Computed density, mean nearest-neighbour distance and formation energy for crystals that contain phosphorus

For 10 crystals that contain phosphorus, we calculated density, mean nearest-neighbour distance and formation energy with AM05 in SIESTA. The results are in the table. The mean atomic mass was not computed. It is taken from each formula.

| crystal | structure | density (g/cm³) | mean atomic mass (u) | mean nearest-neighbour distance (Å) | formation energy (eV/atom) |
|---|---|---|---|---|---|
| GaAu5P | P4/mmm | 14.69 | 155.1 | 2.6718 | 0.068 |
| Bi2P2Te2S | P2/m | 6.99 | 109.6 | 2.6857 | 0.114 |
| In2AsP | Cm | 5.08 | 83.9 | 2.5894 | −0.224 |
| Ga2SbP | Cm | 4.93 | 73.0 | 2.4582 | −0.193 |
| AlIn2SbP2 | Imm2 | 4.52 | 73.4 | 2.5436 | −0.182 |
| B3SbP2 | P3m1 | 4.33 | 36.0 | 2.0044 | −0.039 |
| VCrP8 | C2 | 3.90 | 35.1 | 2.2300 | −0.394 |
| GaBP2 | P-4m2 | 3.77 | 35.6 | 2.1139 | −0.219 |
| AlGa2P3 | Cm | 3.48 | 43.2 | 2.3716 | −0.434 |
| Na2PNO6 | Pm | 2.17 | 18.7 | 1.5734 | −1.476 |

- Across the table, the formation energy ranges from −1.476 eV/atom for Na2PNO6 to 0.114 eV/atom for Bi2P2Te2S.
- The density and the formation energy mostly go together: a higher density usually means a higher formation energy.
- Not all crystals follow this. In2AsP has a higher density than B3SbP2, 5.08 g/cm³ against 4.33 g/cm³. Its formation energy, −0.224 eV/atom, is still lower than the −0.039 eV/atom of B3SbP2.